Calculated band gap, density and mean nearest-neighbour distance of crystals that contain germanium

Using PBEsol as implemented in VASP 6.6.1, the band gap, density and mean nearest-neighbour distance of 13 crystals that contain germanium were calculated. The results are shown below. Unlike the other columns, the mean atomic mass comes from the formula alone and not from the calculations.

| crystal | band gap (eV) | mean atomic mass (u) | density (g/cm³) | mean nearest-neighbour distance (Å) |
|---|---|---|---|---|
| ScGe2BiTe4Se (Cm) | 0.57 | 109.84 | 6.301 | 2.791 |
| Ti2Pt2SiGe (Pmn2_1) | 0.00 | 97.77 | 10.868 | 2.486 |
| Zr2WGe6 (C222) | 0.00 | 89.12 | 8.915 | 2.669 |
| GeSn2C (P6_3mc) | 0.00 | 80.52 | 6.138 | 2.315 |
| CdGeAs4O2 (P-6m2) | 0.00 | 64.59 | 6.245 | 2.498 |
| Al4Ni15Ge (P4/mmm) | 0.00 | 53.05 | 8.073 | 2.487 |
| GeSn3O8 (C222) | 1.33 | 46.40 | 5.958 | 1.973 |
| Sr2ZrGeO6 (Fm-3m) | 4.27 | 43.51 | 5.830 | 2.093 |
| Si10GeSn (Cm) | 0.20 | 39.35 | 3.071 | 2.375 |
| Si5Ge2C (Pm) | 0.00 | 37.21 | 3.468 | 2.147 |
| TiGe3O8 (P-43m) | 1.16 | 32.81 | 5.913 | 1.930 |
| LiGeBS4 (I-4) | 2.53 | 31.23 | 2.773 | 2.036 |
| MgTiGeO5 (Amm2) | 2.69 | 28.10 | 4.220 | 1.883 |

For the 5 crystals in the table that contain oxygen, the mean band gap comes to 1.89 eV. The remaining crystals have a mean of 0.41 eV. Taken as a whole, the table shows a tendency for the band gap to be smaller in crystals whose mean nearest-neighbour distance is larger. ScGe2BiTe4Se goes against this trend. Its mean nearest-neighbour distance is larger than that of GeSn2C, 2.791 Å against 2.315 Å. Yet its band gap is larger, 0.57 eV against 0.00 eV.

Calculated with PBEsol, a band gap usually comes out below the measured value.